**Crystals of space group Pm-3m that contain nitrogen, mean nearest-neighbour distances**

For 7 crystals of space group Pm-3m that contain nitrogen I ran PBE calculations in Quantum ESPRESSO to get the mean nearest-neighbour distances. The values are in the table. The mean atomic mass is not a result of the calculations. It follows from the formula.

```
crystal	mean nearest-neighbour distance (Å)	mean atomic mass (u)
HgIr3N	2.252	158.25
GaNi3N	2.049	51.96
Cr3CuN	2.049	46.71
Ni4N	2.018	49.76
Ba3PN	2.932	91.39
ZnIr3N	2.204	131.21
CdIr3N	2.243	140.62
```

Crystals with a larger mean nearest-neighbour distance mostly have a higher mean atomic mass as well, though not in every case. I note Ba3PN as an exception. Against CdIr3N, it has the larger mean nearest-neighbour distance (2.932 Å against 2.243 Å), while its mean atomic mass is lower (91.39 u against 140.62 u). The mean nearest-neighbour distance of Ba3PN, 2.932 Å, is the largest mean nearest-neighbour distance here, while that of Ni4N, 2.018 Å, is the smallest mean nearest-neighbour distance. I followed one element down its group: ZnIr3N 2.204 Å, CdIr3N 2.243 Å, HgIr3N 2.252 Å. The mean nearest-neighbour distance rises at every step.